For 6 crystals of space group P2_1 that contain silicon, band gaps were computed with VASP at the r2SCAN+rVV10 level and are collected below. The structures used here come from relaxations with PBEsol. The mean atomic mass is not a calculated result but follows from the formula.

\begin{tabular}{lrr}
\hline
crystal & band gap (eV) & mean atomic mass (u) \\
\hline
Pd2SiGe & 0.0 & 78.39 \\
Ru2SiGe & 0.2 & 75.71 \\
NiRuSi2 & 0.0 & 53.98 \\
Cd2SiGeN4 & 1.8 & 47.70 \\
Zn2SiGeN4 & 3.2 & 35.94 \\
Mg2SiGeN4 & 4.0 & 25.67 \\
\hline
\end{tabular}

Where the mean atomic mass is higher, the band gap is usually smaller. Compared with NiRuSi2, Ru2SiGe has a higher mean atomic mass (75.71 u versus 53.98 u) and yet a larger band gap (0.2 eV versus 0.0 eV). Among the 3 crystals that contain nitrogen, the mean band gap is 3.0 eV. For all others it is 0.1 eV.